Table of formation energy and density for crystals that contain niobium

I ran PBEsol calculations in the unnamed plane-wave code for 16 crystals that contain niobium, and the table gives the formation energy and density that came out of them. The column for mean atomic mass needs no calculation. It follows from the formula of each crystal. Keep in mind that some of these crystals exist only on paper, and that these calculations do not show whether all of them can be made.

```
crystal               formation energy (eV/atom)  density (g/cm³)  mean atomic mass (u)
TaNbGe (P3m1)                               0.01            10.81                   115
Ta3NbSe8 (C2/m)                            −0.65             8.21                   106
NbMo (R-3m)                                 0.27             9.35                    94
NbWSiGe (Pmm2)                             −0.17            10.07                    94
Ta2NbC3 (R32)                              −0.24            12.00                    82
NbRu3Si2 (P4/mmm)                          −0.58             9.40                    75
TaNbCN (I-4m2)                             −0.90            11.60                    75
ZrHf2NbN4 (I-4m2)                          −1.72            10.99                    75
TaNb2N3 (R32)                              −1.33            10.63                    68
NbNiSi2Ge2 (C2)                            −0.10             6.75                    59
Nb2Al3Cu (P6_3/mmc)                        −0.41             6.14                    55
TaNbAl6 (P4/mmm)                           −0.38             5.79                    54
HfTi2NbN4 (C2/m)                           −1.72             8.64                    53
Zr4NbO10 (Immm)                            −3.25             6.40                    41
ZrTi2NbGe4O16 (I222)                       −2.33             4.92                    34
Nb2Si3C5 (Imm2)                             0.16             4.65                    33
```

The highest density in the table belongs to Ta2NbC3, at 12.00 g/cm³, and the lowest to Nb2Si3C5, at 4.65 g/cm³. As a tendency, the mean atomic mass and the density rise together in this table. Ta3NbSe8 and TaNbCN go against this: with 106 u against 75 u, Ta3NbSe8 has the higher mean atomic mass, while its density (8.21 g/cm³) is lower than that of TaNbCN (11.60 g/cm³). Although the atoms of Ta3NbSe8 are heavier than those of TaNbCN, Ta3NbSe8 is less dense. This follows from its larger volume per atom: 21.36 Å³, compared with 10.73 Å³. The mean density is 10.46 g/cm³ for the 4 crystals that contain nitrogen and 7.87 g/cm³ for all other crystals here.